Crystals that contain nitrogen: maximum zone-centre phonon frequency without LO shift, density, minimum optical phonon frequency and mean nearest-neighbour distance

The table lists the maximum zone-centre phonon frequency without LO shift, density, minimum optical phonon frequency and mean nearest-neighbour distance of 16 crystals that contain nitrogen. All values were calculated with optB88-vdW in SIESTA 5.4.2.

```
crystal	structure	max. phonon at Γ, no LO shift (cm⁻¹)	density (g/cm³)	min. optical phonon at Γ (cm⁻¹)	mean nearest-neighbour distance (Å)
BN	Fmm2	1367	2.32	713.19	1.46
ScInN2	P4/mmm	496	6.28	143.11	2.31
B2PN	P-6m2	1330	2.20	-267.61	1.70
SnCN2	R-3m	1830	3.92	84.62	1.60
InBN2	P-6m2	885	5.16	-500.90	1.92
InBN2	R3m	1134	5.83	140.56	1.72
GaBN2	R3m	1058	5.06	258.17	1.67
Al4PN3	Cm	630	2.88	149.28	1.98
BN	wurtzite	1122	3.41	471.75	1.57
SrCN2	R-3m	1984	3.05	213.58	1.60
La2PN	P4/mmm	265	5.67	-199.45	2.87
HfNCl	R-3m	618	7.34	105.11	2.33
TiTaN2	Imm2	595	10.22	220.02	2.19
InN	wurtzite	543	6.56	82.06	2.19
NbN	WC type	537	8.05	515.74	2.24
Ba2N	R-3m	316	4.81	65.67	2.75
```

Of all crystals listed, La2PN has the largest mean nearest-neighbour distance (2.87 Å). BN (Fmm2) has the smallest mean nearest-neighbour distance (1.46 Å). Mean nearest-neighbour distance and maximum zone-centre phonon frequency without LO shift tend to move in opposite directions. Where the mean nearest-neighbour distance is larger, the maximum zone-centre phonon frequency without LO shift is usually lower. Compare B2PN with BN (wurtzite). The mean nearest-neighbour distance is 1.70 Å for B2PN and 1.57 Å for BN (wurtzite). The maximum zone-centre phonon frequency without LO shift, however, is 1330 cm⁻¹ for B2PN and 1122 cm⁻¹ for BN (wurtzite), so that of B2PN is higher. The mean nearest-neighbour distance of SnCN2 (1.60 Å) is close to that of BN (wurtzite) (1.57 Å). The maximum zone-centre phonon frequency without LO shift, however, is 1830 cm⁻¹ for SnCN2 and 1122 cm⁻¹ for BN (wurtzite). Negative values in the phonon table stand for imaginary frequencies. An imaginary frequency shows that the structure is not stable in this form.